**Crystals that contain niobium: elastic constant C11, Young's modulus and elastic constant C33**

For this table I ran SevenNet 0.13.0 with SevenNet-0 on 8 crystals that contain niobium and took their elastic constant C11, Young's modulus and elastic constant C33 from the output.

```
crystal        structure  C11 (GPa)  Young's modulus (GPa)  C33 (GPa)
TiNbCN              P3m1        435                    302     596.66
TaNbW2            P4/mmm        311                    126     307.63
TaNbCo6           P4/mmm        281                    170     279.48
TiNb2C              R-3m        263                    103     230.48
TiNbAl5Cu2Rh5       P4mm        180                     83     183.32
TaNbAg2O6             R3        176                     55     174.69
Ba2NbO4           I4/mmm        146                    103     154.96
Sr2TiNbS6         P4/mmm        121                     65     112.88
```

The Young's modulus ranges from 55 GPa for TaNbAg2O6 up to 302 GPa for TiNbCN. Where the elastic constant C11 is higher, the Young's modulus is mostly higher as well. I'd point out TiNbAl5Cu2Rh5 and Ba2NbO4 as a counterexample. TiNbAl5Cu2Rh5 has an elastic constant C11 of 180 GPa and Ba2NbO4 one of 146 GPa, while their Young's moduli are 83 GPa and 103 GPa, so the Young's modulus of TiNbAl5Cu2Rh5 is lower.